Table of Debye temperature, lattice parameter a, Young's modulus and density for crystals with the cubic perovskite structure that contain oxygen

For 9 crystals with the cubic perovskite structure that contain oxygen, the Debye temperature, lattice parameter a, Young's modulus and density were computed with CHGNet 0.3.0, using the chgnet package. The results are given in the table.

```
crystal,elastic Debye temperature (K),a (Å),Young's modulus (GPa),density (g/cm³)
CaSnO3,521.74,4.0667,187.73,5.106
SrZrO3,475.77,4.1979,164.63,5.092
SrSnO3,466.43,4.1145,180.49,6.063
MgSnO3,464.79,4.0288,142.15,4.850
SrRuO3,384.73,3.9833,121.48,6.218
BaNbO3,380.60,4.1527,132.28,6.451
BaSnO3,379.90,4.1876,140.22,6.875
BaTaO3,318.52,4.1322,123.36,8.620
BaIrO3,283.21,4.0846,103.70,9.200
```

CaSnO3 has the highest Young's modulus in the table (187.73 GPa), and BaIrO3 the lowest (103.70 GPa). Crystals with a higher Young's modulus mostly have a higher Debye temperature as well, though this is a tendency and not a strict rule.

BaSnO3 and SrRuO3 go against this trend. BaSnO3 has the higher Young's modulus of the two (140.22 GPa against 121.48 GPa), yet its Debye temperature (379.90 K) is lower than that of SrRuO3 (384.73 K). Take the series MgSnO3 142.15 GPa, CaSnO3 187.73 GPa, SrSnO3 180.49 GPa, BaSnO3 140.22 GPa. Only one element is exchanged, going down its group, yet the Young's modulus goes up at some steps and down at others. The 4 crystals that contain barium have a mean Young's modulus of 124.89 GPa, compared with 159.30 GPa for the others.